**Mean nearest-neighbour distance, in-plane Young's modulus, minimum direct gap and ionisation energy of single layers that contain selenium**

Here are the calculated mean nearest-neighbour distance, in-plane Young's modulus, minimum direct gap and ionisation energy of 9 single layers that contain selenium. Method: PBEsol, run in VASP 6.6.1.

| crystal | mean nearest-neighbour distance (Å) | in-plane Young's modulus (N/m) | minimum direct gap (eV) | ionisation energy (eV) |
|---|---|---|---|---|
| AlSe | 2.456 | 31 | 2.599 | 5.1 |
| Cs2Se | 3.471 | 8 | 1.815 | 2.4 |
| SrBi2Se4 | 2.938 | 78 | 1.515 | 6.2 |
| PdSe2 | 2.405 | 48 | 1.481 | 5.4 |
| TiSe2 | 2.534 | 62 | 0.749 | 6.1 |
| MgIn2Se4 | 2.573 | 68 | 0.752 | 5.3 |
| Sc2CdSe4 | 2.547 | 47 | 1.357 | 5.4 |
| Zr2HfSe6 | 2.659 | 66 | 1.141 | 5.5 |
| Sc2TeSe2 | 2.720 | 75 | 0.983 | 5.6 |

Of all crystals here, SrBi2Se4 has the highest ionisation energy (6.2 eV) and Cs2Se the lowest ionisation energy (2.4 eV). The in-plane Young's modulus and the ionisation energy mostly go together: a higher in-plane Young's modulus usually means a higher ionisation energy. The trend fails for MgIn2Se4 and TiSe2. MgIn2Se4 has the higher in-plane Young's modulus of the two, 68 N/m against 62 N/m. Still, its ionisation energy is lower, at 5.3 eV against 6.1 eV.